### Germanium-doped crystals compared by distance to the site's neighbours and substitution energy

With SevenNet-0 in SevenNet, we calculate the distance to the site's neighbours and substitution energy of 7 germanium-doped crystals and list them below.

```
crystal,crystal structure,defect,mean distance to neighbours (Å),substitution energy (eV)
AlGa8Ni6,R-3,"Ge-doped, cell of 30 atoms",2.4098,0.24
Si4SnC5,P3m1,"Ge-doped, cell of 40 atoms",1.9953,1.21
Al,fcc,"Ge-doped, cell of 36 atoms",2.8803,0.22
NbSiAs,P4/nmm,"Ge-doped, cell of 24 atoms",2.6201,0.42
In2SnTe,I-42d,"Ge-doped, cell of 32 atoms",2.6733,0.01
BN,–,"Ge-doped, sheet, cell of 32 atoms",2.1094,7.02
ZnS,P6_3mc,"Ge-doped, cell of 32 atoms",2.5456,1.99
```

Ge-doped Al has the largest distance to the site's neighbours in the table, 2.8803 Å, and Ge-doped Si4SnC5 has the smallest distance to the site's neighbours, 1.9953 Å. The distance to the site's neighbours and the substitution energy mostly move in opposite directions in this table. Ge-doped Al and Ge-doped In2SnTe break the tendency. The distance to the site's neighbours is larger for Ge-doped Al (2.8803 Å, against 2.6733 Å), while the substitution energy is higher for Ge-doped Al (0.22 eV, against 0.01 eV). We treat the defects as neutral and take the pure elements as the source and sink of exchanged atoms.